Table of band gaps for crystals of space group P3m1 that contain sulfur

For 14 crystals of space group P3m1 that contain sulfur, we report the band gaps as obtained from calculations with PBE, run in GPAW. The crystal structures used here had already been relaxed with PBEsol before these calculations were run. No calculation is needed for the mean atomic mass, which is obtained from the composition given by the formula.

| crystal | mean atomic mass (u) | band gap (eV) |
|---|---|---|
| ZnCdHgS3 | 79 | 0.63 |
| Zn3Hg3SeS5 | 86 | 0.00 |
| InAuS2 | 94 | 0.00 |
| Cd3HgTe2S2 | 107 | 0.00 |
| ZrHfSO | 79 | 0.00 |
| MgZnPbS3 | 66 | 0.69 |
| Cd3SeS2 | 80 | 0.75 |
| Mg4TeSeS2 | 46 | 1.33 |
| Zn2CdHgS4 | 72 | 0.82 |
| BeCd3Se2S2 | 71 | 0.96 |
| Mg2Zn3CdS6 | 46 | 1.86 |
| YAuSO | 83 | 0.18 |
| Ge3TeSeS | 76 | 0.39 |
| Cd6TeS5 | 80 | 0.00 |

- A higher mean atomic mass mostly goes together with a smaller band gap in this set, with some exceptions.
- Set against Ge3TeSeS, Cd3SeS2 breaks the pattern: with 80 u its mean atomic mass is higher than the 76 u of Ge3TeSeS, but with 0.75 eV its band gap is larger than the 0.39 eV of Ge3TeSeS.
- Another case of this kind involves YAuSO and ZrHfSO. With 83 u, the mean atomic mass of YAuSO is higher than the 79 u found for ZrHfSO, and yet the band gap of YAuSO (0.18 eV) is larger than that of ZrHfSO (0.00 eV).
- With mean atomic masses of 79 u and 80 u, ZrHfSO and Cd3SeS2 are almost alike in this respect, yet their band gaps differ clearly, at 0.00 eV and 0.75 eV.
- The 3 crystals that contain magnesium have a mean band gap of 1.29 eV, compared with 0.34 eV for the rest.